revPBE+D3(BJ) calculations in CP2K supply the shear modulus and elastic constant C33 for the 14 crystals of three elements of this table.

| crystal | structure | shear modulus (GPa) | C33 (GPa) |
|---|---|---|---|
| AlInO3 | R32 | 87.8 | 285.8 |
| Al2AsP | R3m | 46.2 | 166.5 |
| Al3As2P | P3m1 | 45.1 | 161.9 |
| AlBSb2 | P-4m2 | 46.1 | 137.9 |
| ZnGeP2 | I-42d | 53.0 | 131.2 |
| AlIn2As3 | P3m1 | 29.9 | 119.0 |
| ZnSnP2 | I-42d | 40.5 | 110.8 |
| In2SbP | R3m | 22.8 | 97.8 |
| Zn2SeS | P-4m2 | 29.0 | 95.5 |
| AlIn2Sb3 | P3m1 | 22.9 | 89.0 |
| InAlSb2 | P-4m2 | 24.7 | 71.3 |
| Cd2SeS | P-4m2 | 12.9 | 62.8 |
| Cd5TeSe4 | I-4m2 | 11.8 | 55.4 |
| AgIO4 | I-42m | 7.0 | 41.9 |

- In most cases, a crystal with a higher elastic constant C33 also has a higher shear modulus.
- Compared with ZnGeP2, Al3As2P has the higher elastic constant C33 (161.9 GPa against 131.2 GPa) and still the lower shear modulus (45.1 GPa against 53.0 GPa).
- A further exception: In2SbP has a higher elastic constant C33 than InAlSb2 (97.8 GPa against 71.3 GPa), while the shear modulus of In2SbP (22.8 GPa) is lower than that of InAlSb2 (24.7 GPa).